# Calculated density of states near the Fermi level, net spin moment per atom and degree of spin polarisation near the Fermi level of crystals that contain antimony

For 7 crystals that contain antimony, the table lists density of states near the Fermi level, net spin moment per atom and degree of spin polarisation near the Fermi level as calculated at the WC level in FLEUR. All structures used here had first been relaxed with PBE.

```
crystal        structure  DOS within 0.2 eV of the Fermi level (states/eV per atom)  net moment per atom (μB)  degree of spin polarisation (%)
VNi2Sb           Heusler                                                       1.08                     0.403                             58.9
PrSbTe            P4/nmm                                                       4.48                     0.632                             95.9
MnNi2Sb          Heusler                                                       0.59                     1.001                             10.8
Nd2SbO2           I4/mmm                                                       5.20                     1.223                             96.8
MnNiSb      half-Heusler                                                       0.26                     1.334                             95.1
MnPdSb      half-Heusler                                                       0.31                     1.361                             48.4
Mn2NiAuSb2           R3m                                                       0.24                     1.492                             46.6
```

At the top end of net spin moment per atom is Mn2NiAuSb2 with 1.492 μB. At the bottom end is VNi2Sb with 0.403 μB. Crystals with a larger net spin moment per atom mostly have a lower density of states near the Fermi level. Nd2SbO2 and VNi2Sb go against this: Nd2SbO2 has the larger net spin moment per atom of the two (1.223 μB against 0.403 μB), yet its density of states near the Fermi level is higher (5.20 states/eV per atom against 1.08 states/eV per atom). I find a mean net spin moment per atom of 1.297 μB for the 4 crystals that contain manganese and of 0.753 μB for the remainder.